Listed are 11 crystals that contain copper with their mean nearest-neighbour distance and density, as calculated with rev-vdW-DF2 in Quantum ESPRESSO 7.5. The mean atomic mass column follows directly from each formula and was not calculated.

<table>
<tr><th>crystal</th><th>structure</th><th>mean nearest-neighbour distance (Å)</th><th>mean atomic mass (u)</th><th>density (g/cm³)</th></tr>
<tr><td>InCuSi</td><td>I4mm</td><td>2.6548</td><td>68.82</td><td>6.62</td></tr>
<tr><td>Cu2SnPbSe5</td><td>P3m1</td><td>2.6427</td><td>94.21</td><td>7.00</td></tr>
<tr><td>AlCuPd2</td><td>P4/mmm</td><td>2.6380</td><td>75.84</td><td>9.19</td></tr>
<tr><td>Al2CuPbS5</td><td>P3m1</td><td>2.4689</td><td>53.89</td><td>4.77</td></tr>
<tr><td>Al2CuGeS5</td><td>P3m1</td><td>2.4196</td><td>38.94</td><td>3.68</td></tr>
<tr><td>MgCuS2</td><td>P4mm</td><td>2.3824</td><td>37.99</td><td>3.11</td></tr>
<tr><td>CuBiNF</td><td>P3m1</td><td>2.0410</td><td>76.38</td><td>7.48</td></tr>
<tr><td>ZnCuO2</td><td>P4mm</td><td>1.9684</td><td>40.23</td><td>5.52</td></tr>
<tr><td>Cu3GeO4</td><td>Cm</td><td>1.9344</td><td>40.91</td><td>6.12</td></tr>
<tr><td>CuAgB2C2</td><td>P-3m1</td><td>1.9121</td><td>36.18</td><td>6.04</td></tr>
<tr><td>Cu2OF2</td><td>C2/m</td><td>1.8888</td><td>36.22</td><td>5.13</td></tr>
</table>

In most cases, the density increases as the mean atomic mass does. One exception is Al2CuPbS5 compared with CuAgB2C2: its mean atomic mass is higher (53.89 u against 36.18 u), but its density is lower (4.77 g/cm³ against 6.04 g/cm³). The larger volume per atom of Al2CuPbS5, 18.8 Å³ against 9.9 Å³ for CuAgB2C2, explains why it is less dense than CuAgB2C2 although its atoms are heavier. The mean density is 3.85 g/cm³ for the 3 crystals that contain sulfur and 6.64 g/cm³ for the remainder. The density ranges from 3.11 g/cm³ for MgCuS2 to 9.19 g/cm³ for AlCuPd2.